For 12 crystals of space group R3m that contain tellurium we compute the lattice parameter a and minimum direct gap with rev-vdW-DF2 in VASP 6.6.1. The table gives the values. The mean atomic mass does not come from the calculations. It follows from the formula. These calculations do not show whether all of these crystals can be made, and some of them exist only on paper.

| crystal | a (Å) | mean atomic mass (u) | minimum direct gap (eV) |
|---|---|---|---|
| As2TeO2 | 3.494 | 61.9 | 0.591 |
| Sc2TeSe2 | 3.911 | 75.1 | 1.006 |
| MgSnTeS | 4.114 | 75.7 | 0.765 |
| Ge4SnTe2S3 | 4.028 | 76.1 | 0.448 |
| Sb2TeO2 | 3.750 | 80.6 | 0.823 |
| Mg3HgTe4 | 4.606 | 98.0 | 0.641 |
| GeSnTeSe | 4.230 | 99.5 | 0.359 |
| Ge4SnTe4Se | 4.218 | 99.9 | 0.593 |
| Bi2TeO2 | 3.852 | 115.5 | 0.415 |
| GeSb2Te4 | 4.283 | 118.1 | 0.251 |
| Ge2Bi2Te5 | 4.288 | 133.5 | 0.348 |
| GeBi2Te3Se | 4.290 | 136.1 | 0.323 |

Mg3HgTe4 has the largest lattice parameter a in the table (4.606 Å), and As2TeO2 has the smallest lattice parameter a (3.494 Å). The mean atomic mass and the lattice parameter a tend to move together: where the mean atomic mass is higher, the lattice parameter a is usually larger too. A case that does not fit is the comparison of Bi2TeO2 (mean atomic mass 115.5 u, lattice parameter a 3.852 Å) with MgSnTeS (mean atomic mass 75.7 u, lattice parameter a 4.114 Å), where the higher mean atomic mass is accompanied by a smaller lattice parameter a.